The table below lists the band gap and electron affinity of 7 sheets that contain chlorine. All values were calculated with LDA using Quantum ESPRESSO. The crystal structures were relaxed beforehand with PBE+D3(BJ), a different method from the one used for these values.

| crystal | form | band gap (eV) | electron affinity (eV) |
|---|---|---|---|
| PdPtCl4 | 2 layers | 1.019 | 5.509 |
| ZrNCl | 2 layers | 1.791 | 5.045 |
| CdCl2 | single layer | 3.691 | 4.438 |
| YScCl6 | single layer | 4.009 | 4.387 |
| HfNCl | single layer | 2.155 | 4.251 |
| CaMgCl4 | 2 layers | 5.016 | 3.236 |
| AlClO | 3 layers | 5.514 | 2.504 |

Crystals with a larger band gap tend to have a smaller electron affinity. An exception is CdCl2. Its band gap (3.691 eV) is larger than that of HfNCl (2.155 eV), while its electron affinity (4.438 eV) is larger than that of HfNCl (4.251 eV). Of all the crystals listed, AlClO has the largest band gap, at 5.514 eV. The smallest band gap belongs to PdPtCl4, at 1.019 eV.